For 10 crystals of space group P3m1, the maximum zone-centre phonon frequency without LO shift and density listed here were calculated with r2SCAN, using the unnamed code.

<table>
<tr><th>crystal</th><th>max. phonon at Γ, no LO shift (cm⁻¹)</th><th>density (g/cm³)</th></tr>
<tr><td>LiCuBrCl</td><td>368</td><td>3.59</td></tr>
<tr><td>Si4GeC5</td><td>932</td><td>3.82</td></tr>
<tr><td>AlGaAs2N4</td><td>857</td><td>4.28</td></tr>
<tr><td>Sc2GaInN4</td><td>673</td><td>4.93</td></tr>
<tr><td>AlGa2Sb3</td><td>329</td><td>5.07</td></tr>
<tr><td>ScGa5N6</td><td>742</td><td>5.57</td></tr>
<tr><td>Cd2HgTe3</td><td>149</td><td>6.33</td></tr>
<tr><td>GaInN2</td><td>663</td><td>6.56</td></tr>
<tr><td>HfNbSi</td><td>409</td><td>8.70</td></tr>
<tr><td>ZrTaCN</td><td>710</td><td>10.68</td></tr>
</table>

No clear connection between the density and the maximum zone-centre phonon frequency without LO shift appears in these data. The density ranges from 3.59 g/cm³ for LiCuBrCl to 10.68 g/cm³ for ZrTaCN.